### Crystals that contain tungsten, product of resistivity and mean free path, elastic constant C33, bulk modulus and basal-plane Drude plasma energy

Calculated with PBEsol in the unnamed code, the product of resistivity and mean free path, elastic constant C33, bulk modulus and basal-plane Drude plasma energy of 14 crystals that contain tungsten are listed here.

| crystal | resistivity × mean free path (×10⁻¹⁶ Ω m²) | C33 (GPa) | bulk modulus (GPa) | basal-plane Drude plasma energy (eV) |
|---|---|---|---|---|
| TaWSi2Ge2 (P4/mmm) | 21.63 | 422.41 | 194.6 | 4.4 |
| NbWSi4 (P4/mmm) | 21.98 | 478.11 | 207.0 | 4.3 |
| TaWC (P3m1) | 11.01 | 548.81 | 301.4 | 5.5 |
| NbW3 (P4/mmm) | 9.03 | 491.74 | 287.5 | 7.3 |
| TiWN (P4/nmm) | 7.82 | 341.40 | 256.5 | 6.2 |
| Nb2W2CN (P4mm) | 12.15 | 566.41 | 316.0 | 5.6 |
| HfWCN (P3m1) | 15.44 | 788.71 | 310.2 | 4.4 |
| Ti3Zn2W (P4/mmm) | 12.38 | 170.60 | 141.5 | 4.1 |
| TiWC (I-4m2) | 15.12 | 307.12 | 231.2 | 3.3 |
| Ru3WSi2 (P4/mmm) | 11.01 | 479.80 | 300.6 | 6.3 |
| WMoC (P3m1) | 7.71 | 528.11 | 312.6 | 6.2 |
| TiNbAlW (P4mm) | 21.74 | 230.07 | 170.7 | 3.1 |
| Re2W3 (R-3m) | 6.02 | 591.23 | 346.3 | 8.1 |
| WSiGe (P4/nmm) | 42.51 | 441.06 | 208.3 | 2.6 |

Of all entries, HfWCN has the highest elastic constant C33 (788.71 GPa) and Ti3Zn2W the lowest (170.60 GPa). Where the bulk modulus is higher, the elastic constant C33 is mostly higher too. TiWN and NbWSi4 go against this tendency. The bulk modulus of TiWN is 256.5 GPa and that of NbWSi4 is 207.0 GPa, but the elastic constant C33 of TiWN, 341.40 GPa, is lower than that of NbWSi4, 478.11 GPa. Nb2W2CN and HfWCN are also an exception: Nb2W2CN has the higher bulk modulus (316.0 GPa against 310.2 GPa), yet its elastic constant C33 is lower (566.41 GPa against 788.71 GPa). HfWCN and WMoC match in bulk modulus (310.2 GPa against 312.6 GPa) but not in elastic constant C33 (788.71 GPa against 528.11 GPa). Averaged over the 4 crystals that contain titanium, the elastic constant C33 is 262.30 GPa, against 533.64 GPa for the rest.